**Oxygen vacancies compared by defect formation energy and gap between filled and empty levels**

Using VASP at the PBEsol level, we have calculated the defect formation energy and gap between filled and empty levels of 9 oxygen vacancies, and the table below sets them side by side.

```
crystal    crystal structure                                      defect  defect formation energy (eV)  gap between filled and empty levels (eV)
AlGa2InO6                 Cm  O vacancy (next to 2 Ga), cell of 29 atoms                         4.014                                     2.421
B2O3                  P3_121   O vacancy (site 2 of 2), cell of 44 atoms                         1.763                                     5.061
Zr3GeO8                I-42m   O vacancy (3-fold site), cell of 47 atoms                         6.136                                     1.087
Ta2CoO6             P4_2/mnm   O vacancy (site 1 of 2), cell of 35 atoms                         4.699                                     0.000
ScNbGe2O8                I-4   O vacancy (site 2 of 2), cell of 23 atoms                         3.583                                     1.925
CuCrO2                  C2/m                 O vacancy, cell of 31 atoms                         4.601                                     0.803
Ga4GeO8                 C2/m  O vacancy (next to 4 Ga), cell of 25 atoms                         4.654                                     1.837
YTaSi2O8                 I-4   O vacancy (site 2 of 2), cell of 23 atoms                         5.499                                     1.671
TiSi3O8                 Cmmm   O vacancy (site 3 of 3), cell of 23 atoms                         6.150                                     0.284
```

We can see a general tendency here: where the defect formation energy is higher, the gap between filled and empty levels is mostly smaller. Looking closely, the O vacancy in Zr3GeO8 and the O vacancy in Ta2CoO6 do not fit the pattern. The defect formation energy is 6.136 eV for the O vacancy in Zr3GeO8 and 4.699 eV for the O vacancy in Ta2CoO6, while the gap between filled and empty levels is 1.087 eV for the O vacancy in Zr3GeO8 and 0.000 eV for the O vacancy in Ta2CoO6, so the gap between filled and empty levels of the O vacancy in Zr3GeO8 is larger. In the table, the O vacancy in B2O3 has the largest gap between filled and empty levels and the O vacancy in Ta2CoO6 the smallest, with values of 5.061 eV and 0.000 eV respectively.

We treat the defects as neutral, with energies that refer to exchanging atoms with the pure elements.